Hydrogen interstitials: calculated maximum shift of a host atom and defect formation energy

The table below lists the calculated maximum shift of a host atom and defect formation energy of 6 hydrogen interstitials. All values were obtained with PBE in GPAW.

```
crystal    crystal structure                                                                      defect  max. shift of a host atom (Å)  defect formation energy (eV)
Ge5Sn                   P3m1                                            H interstitial, cell of 25 atoms                           0.55                         1.218
Si2GeSn                 P3m1                                            H interstitial, cell of 37 atoms                           0.48                         1.050
ZnS                 wurtzite  H interstitial, −0.5% biaxial strain in the (0001) plane, cell of 37 atoms                           0.53                         2.355
Ga2Ag                 P4/mmm                                            H interstitial, cell of 25 atoms                           0.31                         0.825
Cu2ZnSnS4                I-4                                            H interstitial, cell of 33 atoms                           0.67                         1.169
Ge                       R-3    H interstitial, +1% biaxial strain in the (0001) plane, cell of 33 atoms                           0.47                         0.522
```

The values of the defect formation energy span from 0.522 eV, found for the H interstitial in Ge, to 2.355 eV, found for the H interstitial in ZnS. In general, the maximum shift of a host atom is larger where the defect formation energy is higher, although the trend is not strict. The trend does not hold for the H interstitial in ZnS and the H interstitial in Cu2ZnSnS4. Although the defect formation energy of the H interstitial in ZnS, 2.355 eV, is higher than that of the H interstitial in Cu2ZnSnS4, 1.169 eV, its maximum shift of a host atom is smaller, at 0.53 Å against 0.67 Å.

The defects are neutral, and their energies refer to atoms exchanged with the pure elements.